**Indium-doped crystals that contain tin: calculated distance to the site's neighbours and change in volume per atom**

The table below contains 14 indium-doped crystals that contain tin, together with their distance to the site's neighbours and change in volume per atom as calculated in tblite with GFN1-xTB.

```
crystal    crystal structure                      defect  mean distance to neighbours (Å)  change in volume (%)
SiGeSn2                  R3m  In-doped, cell of 28 atoms                           2.6597                  -0.6
Si5Sn                   P3m1  In-doped, cell of 24 atoms                           2.6537                  -0.7
Si5GeSn2                  Pm  In-doped, cell of 32 atoms                           2.7123                  -0.1
Ge5Sn                  I-4m2  In-doped, cell of 30 atoms                           2.6793                  -0.7
Ge6SnC                  P3m1  In-doped, cell of 32 atoms                           2.4119                  -1.5
Si3Ge2Sn                P3m1  In-doped, cell of 24 atoms                           2.6752                  -1.8
Si4SnC5                I-4m2  In-doped, cell of 50 atoms                           2.1981                   0.6
SiGe2Sn                 P3m1  In-doped, cell of 32 atoms                           2.6730                  -0.8
Si2Ge3Sn               I-4m2  In-doped, cell of 30 atoms                           2.6809                  -0.6
GeSn             zinc blende  In-doped, cell of 32 atoms                           2.6736                  -0.6
Si5GeSnC5               P3m1  In-doped, cell of 36 atoms                           2.2923                   1.1
Si3GeSn                  R3m  In-doped, cell of 30 atoms                           2.6347                  -0.8
Si3Sn                  P-4m2  In-doped, cell of 32 atoms                           2.6697                  -0.5
Ge3Sn                  P-3m1  In-doped, cell of 32 atoms                           2.6857                  -1.1
```

There is no clear tendency linking the distance to the site's neighbours to the change in volume per atom here. Among these crystals, the change in volume per atom of In-doped Si5GeSnC5 is the largest, at 1.1 %. That of In-doped Si3Ge2Sn is the smallest, at -1.8 %.